Crystals that contain gallium: band gaps

The band gaps shown here for 20 crystals that contain gallium are calculated values. GPAW was used, with r2SCAN as the method. All structures had been relaxed beforehand, with PBEsol. Mean atomic masses are taken from the formulas and are not results of the calculations.

| crystal | band gap (eV) | mean atomic mass (u) |
|---|---|---|
| GaSb (zinc blende) | 0.53 | 95.7 |
| Ga4InBN6 (P3m1) | 1.17 | 40.7 |
| GaP (rock salt) | 0.00 | 50.3 |
| Al2Ga4AsP5 (Pmm2) | 1.77 | 46.9 |
| GaFe3 (Fm-3m) | 0.00 | 59.3 |
| Al4GaP5 (Imm2) | 1.92 | 33.3 |
| Al2GaP3 (Cc) | 1.93 | 36.1 |
| MgGaInO4 (Imma) | 2.87 | 39.0 |
| Al2Ga2Sb3P (P-4m2) | 0.78 | 73.7 |
| Ga2Te5 (I4/m) | 1.02 | 111.1 |
| AlGaHgS4 (I-4) | 2.36 | 60.8 |
| AlGaIn2As4 (Cm) | 0.63 | 78.3 |
| GaIn4P5 (Imm2) | 1.23 | 68.4 |
| Al3Ga2InAs3P3 (Cm) | 1.77 | 54.4 |
| Ga2AsN (P-4m2) | 0.00 | 57.1 |
| ScGaO3 (R3c) | 4.59 | 32.5 |
| GaAlP2 (P-4m2) | 1.90 | 39.7 |
| YAlGa2N4 (Pm) | 1.77 | 38.9 |
| GaInP2 (Pm) | 1.34 | 61.6 |
| LaMnGa2 (P4/mmm) | 0.00 | 83.3 |

Crystals with a larger band gap tend to have a lower mean atomic mass. AlGaHgS4 and Ga4InBN6 go against this. Although the band gap of AlGaHgS4 (2.36 eV) is larger than that of Ga4InBN6 (1.17 eV), a higher mean atomic mass is obtained for AlGaHgS4: 60.8 u against 40.7 u. The tendency is also broken by GaIn4P5 and GaP. With 1.23 eV, the band gap of GaIn4P5 is larger than the 0.00 eV of GaP, whereas its mean atomic mass of 68.4 u is higher than the 50.3 u of GaP.